# Minimum direct gap and formation energy of crystals that contain selenium

For 12 crystals that contain selenium we have calculated the minimum direct gap and formation energy with LDA, using CP2K 2026.2, and the results are collected in the following table. One column stands apart: the mean atomic mass is fixed by the formula and is not a result of the calculations.

| crystal | minimum direct gap (eV) | formation energy (eV/atom) | mean atomic mass (u) |
|---|---|---|---|
| Sb2TeSeS (R3m) | 0.2 | −0.17 | 96.43 |
| ZnCdSe2 (P-4m2) | 0.7 | −0.60 | 83.93 |
| In2SeS (P2_1/m) | 1.1 | −0.56 | 85.17 |
| Zn3Cd3SeS5 (P3m1) | 1.0 | −0.74 | 64.39 |
| ZnCd3Se4 (Pm) | 0.5 | −0.55 | 89.81 |
| Na2CdSe2 (Ibam) | 1.2 | −0.86 | 63.27 |
| InSbSe3 (R3m) | 0.5 | −0.38 | 94.70 |
| AlAgSeS (I2_12_12_1) | 1.5 | −0.73 | 61.47 |
| Al8Se7S (P3m1) | 2.0 | −0.75 | 50.04 |
| ZrSeS (P3m1) | 1.1 | −1.58 | 67.42 |
| Mg4PbTe4Se (R3m) | 1.5 | −0.71 | 89.38 |
| Cs4TiSe4 (P-43m) | 2.1 | −1.23 | 99.49 |

The minimum direct gap spans a range from 0.2 eV for Sb2TeSeS up to 2.1 eV for Cs4TiSe4. On the whole, the formation energy is lower where the minimum direct gap is larger. This is a tendency, not a strict law. Exceptions exist, and AlAgSeS and ZrSeS provide one. Although AlAgSeS has the larger minimum direct gap of the two, 1.5 eV against 1.1 eV, its formation energy of −0.73 eV/atom is higher than that of ZrSeS, −1.58 eV/atom. Among the 3 crystals that contain zinc, the mean minimum direct gap is 0.7 eV. The remaining crystals have a mean of 1.2 eV.